Using UPET 0.3.1, we computed the density, formation energy and mean nearest-neighbour distance of 9 crystals of space group Cmm2 at the PET-OMat-S level. The results are listed in the table. The mean atomic mass is determined by the composition and is therefore not an outcome of the calculations.

```
crystal       mean atomic mass (u)  density (g/cm³)  formation energy (eV/atom)  mean nearest-neighbour distance (Å)
TaCuAg2Te2S2                  97.4            5.729                     −0.4272                               2.4549
TaAg3Te2S2                   103.0            5.538                     −0.4000                               2.5132
VFe7B4                        40.4            7.337                     −0.3397                               2.1506
Mn4Ni7Pt5                    100.4           12.893                     −0.2503                               2.5744
NbW2Mo3                      124.7           12.715                     −0.0268                               2.7364
FeCo7                         58.5            8.945                      0.0062                               2.4685
Si5Sn3                        62.1            4.016                      0.1590                               2.4937
Si3Ge2C3                      33.2            4.068                      0.3363                               2.0208
Si3Ge2SnC2                    46.5            4.621                      0.3805                               2.0995
```

In general, the mean nearest-neighbour distance increases with the mean atomic mass, so that a higher mean atomic mass mostly goes along with a larger mean nearest-neighbour distance. This trend is not without exceptions. TaCuAg2Te2S2 has a higher mean atomic mass than FeCo7 (97.4 u against 58.5 u), yet its mean nearest-neighbour distance is smaller (2.4549 Å against 2.4685 Å).